Calculations with PET-OMat-S in UPET gave the shear modulus, elastic constant C12 and density of 6 crystals of space group P6_3mc that contain phosphorus, which are collected in this table.

| crystal | shear modulus (GPa) | C12 (GPa) | density (g/cm³) |
|---|---|---|---|
| Ga4SbP3 | 41.2 | 41.5 | 4.47 |
| Ga2InP3 | 39.5 | 43.7 | 4.23 |
| Al4As3P | 41.9 | 45.6 | 3.31 |
| AlGaInP3 | 39.8 | 47.0 | 3.72 |
| Al4AsP3 | 44.7 | 54.8 | 2.66 |
| HfTiSbP | 68.1 | 71.0 | 8.09 |

In most cases, a higher shear modulus went with a higher elastic constant C12. Ga4SbP3 and Ga2InP3 went against this. With a shear modulus of 41.2 GPa, Ga4SbP3 exceeded Ga2InP3, at 39.5 GPa, yet the elastic constant C12 of Ga4SbP3 was 41.5 GPa and thus lower than the 43.7 GPa of Ga2InP3. The calculated elastic constant C12 was highest for HfTiSbP (71.0 GPa) and lowest for Ga4SbP3 (41.5 GPa).